## Effective electron mass and mean nearest-neighbour distance for a set of crystals of space group R3

For 17 crystals of space group R3 we calculated the effective electron mass and mean nearest-neighbour distance with PBEsol, using VASP, and collected the results in the table below. Unlike the other columns, the mean atomic mass does not come from the calculations but from the formula of each crystal. These results do not establish that every crystal in the set can be made, and some of them exist only on paper.

| crystal | electron mass (mₑ) | mean atomic mass (u) | mean nearest-neighbour distance (Å) |
|---|---|---|---|
| Cd3Se2S | 0.1 | 87.9 | 2.5716 |
| MgHgSi2S6 | 0.4 | 47.3 | 2.3303 |
| Ag6AsPS6 | 0.5 | 67.5 | 2.3099 |
| YScBi2O6 | 1.2 | 64.8 | 2.1820 |
| Zn2Ge2N3Cl3 | 0.2 | 42.4 | 2.0674 |
| YGaIn2O6 | 0.3 | 48.4 | 2.0586 |
| LaLuYAlO6 | 0.5 | 52.6 | 2.0536 |
| KNaNb2O6 | 0.7 | 34.4 | 2.0500 |
| LuGaO3 | 0.3 | 58.5 | 2.0080 |
| Li2SnTeO6 | 0.5 | 35.6 | 1.9553 |
| GdAlGa2O6 | 0.3 | 42.0 | 1.9458 |
| AlFe2BiO6 | 1.6 | 44.4 | 1.9453 |
| Na2TiMoO6 | 1.3 | 28.6 | 1.9444 |
| ScAl2InO6 | 0.4 | 31.0 | 1.9246 |
| Ti3WPb3O12 | 3.4 | 60.1 | 1.8953 |
| MgCdSiGeO6 | 0.3 | 33.3 | 1.8820 |
| LiMgAgC2O6 | 0.9 | 23.6 | 1.5187 |

Across the table, a higher mean atomic mass tends to go with a larger mean nearest-neighbour distance. Compare Ti3WPb3O12 with KNaNb2O6. Although Ti3WPb3O12 has the higher mean atomic mass (60.1 u, against 34.4 u), its mean nearest-neighbour distance of 1.8953 Å is smaller than the 2.0500 Å of KNaNb2O6. LuGaO3 and Zn2Ge2N3Cl3 also go against the tendency. The mean atomic mass of LuGaO3 is 58.5 u and that of Zn2Ge2N3Cl3 is 42.4 u, while their mean nearest-neighbour distances are 2.0080 Å and 2.0674 Å, so the mean nearest-neighbour distance of LuGaO3 is smaller. The mean nearest-neighbour distance ranges from 1.5187 Å for LiMgAgC2O6 to 2.5716 Å for Cd3Se2S.